Crystals of three elements: calculated minimum direct gap, volume per atom and density

The table below summarises the minimum direct gap, volume per atom and density of 10 crystals of three elements. All values were obtained from PBEsol calculations performed in GPAW.

```
crystal	structure	minimum direct gap (eV)	volume per atom (Å³)	density (g/cm³)
KInTe2	I4/mcm	1.2	33.02	5.14
Cu2HgI4	P-42m	0.4	32.47	6.10
NaInSe2	I-42d	1.4	29.92	4.10
CsLiS	P6_3/mmc	2.3	26.98	3.53
Cd2Pb3Se5	C2/m	0.9	25.86	7.97
KLiSe	P4/nmm	2.6	23.80	2.91
Al4GaAs5	I-4	1.6	22.98	3.99
Ga2HgS4	Ama2	0.6	22.61	4.91
Zn3Se2S	P3m1	1.3	21.28	5.02
SrTiO3	P4/mbm	1.9	11.85	5.14
```

The density and the minimum direct gap broadly move in opposite directions: where the former is higher, the latter is usually smaller. One exception is SrTiO3 relative to Ga2HgS4. The density is 5.14 g/cm³ for SrTiO3 and 4.91 g/cm³ for Ga2HgS4, but the minimum direct gap of SrTiO3, 1.9 eV, is larger than the 0.6 eV of Ga2HgS4. Values of the density range from 2.91 g/cm³ for KLiSe to 7.97 g/cm³ for Cd2Pb3Se5.